All values in the table are calculated results: the bulk modulus and Young's modulus of 15 crystals that contain germanium, obtained with vdW-DF-cx in SIESTA.

```
crystal       structure  bulk modulus (GPa)  Young's modulus (GPa)
HfNiGe     half-Heusler              142.97                    197
ZrTiGe2          P4/mmm              114.43                    106
GeS2               Pa-3               77.72                     46
SiGe        zinc blende               74.48                    132
MgCdGe2P4           I-4               63.65                     80
Mg2Ge      antifluorite               52.31                    102
GePbO2             P4mm               48.79                     57
GeSe2         CdI2 type               43.63                     52
GeSnO2             P4mm               42.91                     58
CaMgGe     half-Heusler               41.70                     70
GeS2           P4_2/nmc               39.87                     53
GePb        zinc blende               38.93                     44
SrMgGe     half-Heusler               36.00                     47
BaMgGe     half-Heusler               33.88                     25
GeS2              I-42d               25.85                     43
```

The highest Young's modulus we found belongs to HfNiGe, at 197 GPa. The lowest belongs to BaMgGe, at 25 GPa. When we compare the bulk modulus with the Young's modulus, we see that a higher bulk modulus usually comes with a higher Young's modulus. GeS2 (Pa-3) and CaMgGe depart from this pattern. The bulk modulus is higher for GeS2 (Pa-3) (77.72 GPa) than for CaMgGe (41.70 GPa), yet the Young's modulus of GeS2 (Pa-3), at 46 GPa, is lower than the 70 GPa found for CaMgGe. In CaMgGe 70 GPa, SrMgGe 47 GPa, BaMgGe 25 GPa, only one element is replaced, each time by the one below it in the same group, and the Young's modulus keeps falling.